This table holds calculated density and volume per atom for 13 crystals of three elements. The method was MACE-MPA-0, run in MACE 0.3.16. The mean atomic mass was worked out from the formula. The calculations did not produce it.

```
crystal	structure	density (g/cm³)	volume per atom (Å³)	mean atomic mass (u)
HfVN2	P-6m2	10.505	10.2	64
Ta3WC4	Cmmm	14.634	11.0	97
Nb3WC4	Pm-3m	9.493	11.2	64
Mo2GeC	P6_3/mmc	8.974	12.8	69
SrCu2O3	Cmmm	5.325	13.7	44
KZn9Co2	P6/mmm	5.685	18.1	62
AlBAs2	P3m1	4.135	18.8	47
CaLi2Si	P4/mmm	1.621	21.0	21
Ta3VS10	Pmm2	4.914	22.1	65
Al2CdS4	I-4	3.014	23.2	42
Zn5TeSe4	I-4m2	5.135	24.9	77
InTlS2	I4/mcm	5.836	27.3	96
K4ZnAs2	R-3m	2.366	37.3	53
```

The density ranges from 1.621 g/cm³ for CaLi2Si to 14.634 g/cm³ for Ta3WC4. Where the volume per atom is larger, the density is mostly lower. InTlS2 is an exception. Its volume per atom is larger than that of AlBAs2, 27.3 Å³ against 18.8 Å³. Yet its density is higher, 5.836 g/cm³ against 4.135 g/cm³. InTlS2 has the larger volume per atom, yet it is the denser of the two. Its atoms are heavier on average: 96 u against 47 u for AlBAs2. That accounts for it, since density is mean atomic mass over volume per atom. The crystals that contain carbon number 3. They have a mean density of 11.034 g/cm³. For the rest it is 4.854 g/cm³.